**Computed density, maximum zone-centre phonon frequency without LO shift and mean nearest-neighbour distance for a set of crystals that contain niobium**

Using SIESTA at the vdW-DF-cx level, we calculated the density, maximum zone-centre phonon frequency without LO shift and mean nearest-neighbour distance of 10 crystals that contain niobium. The results are tabulated below. Unlike the other columns, the mean atomic mass requires no calculation, as it is fixed by the formula.

| crystal | structure | mean atomic mass (u) | density (g/cm³) | max. phonon at Γ, no LO shift (cm⁻¹) | mean nearest-neighbour distance (Å) |
|---|---|---|---|---|---|
| LiNbO3 | R-3 | 29.6 | 4.411 | 766.84 | 1.9430 |
| SrNbO3 | cubic perovskite | 45.7 | 5.800 | 627.11 | 2.1817 |
| NbPI | P-6m2 | 83.6 | 6.195 | 289.23 | 2.6800 |
| NbMo2 | Fmmm | 94.9 | 9.780 | 239.89 | 2.7127 |
| LiNbCl6 | R-3 | 39.1 | 2.855 | 364.14 | 2.3940 |
| TaNbC2 | R-3m | 74.5 | 11.146 | 674.67 | 2.2241 |
| NaNbSe2 | P6_3/mmc | 68.5 | 5.556 | 312.55 | 2.7093 |
| NbAlO4 | P2_12_12 | 30.6 | 4.966 | 826.10 | 1.9253 |
| NbPBr | P-6m2 | 67.9 | 5.732 | 300.39 | 2.5944 |
| NbC | rock salt | 52.5 | 7.821 | 544.79 | 2.2332 |

In terms of maximum zone-centre phonon frequency without LO shift, the extremes are NbAlO4 (826.10 cm⁻¹) and NbMo2 (239.89 cm⁻¹). There is a broad tendency for a larger mean nearest-neighbour distance to go with a lower maximum zone-centre phonon frequency without LO shift. The tendency does not hold for TaNbC2 and SrNbO3. The mean nearest-neighbour distance is 2.2241 Å for TaNbC2 and 2.1817 Å for SrNbO3, while the maximum zone-centre phonon frequency without LO shift is 674.67 cm⁻¹ and 627.11 cm⁻¹ respectively, so the maximum zone-centre phonon frequency without LO shift of TaNbC2 is higher. The mean maximum zone-centre phonon frequency without LO shift is 740.02 cm⁻¹ among the 3 crystals that contain oxygen and 389.38 cm⁻¹ among the rest.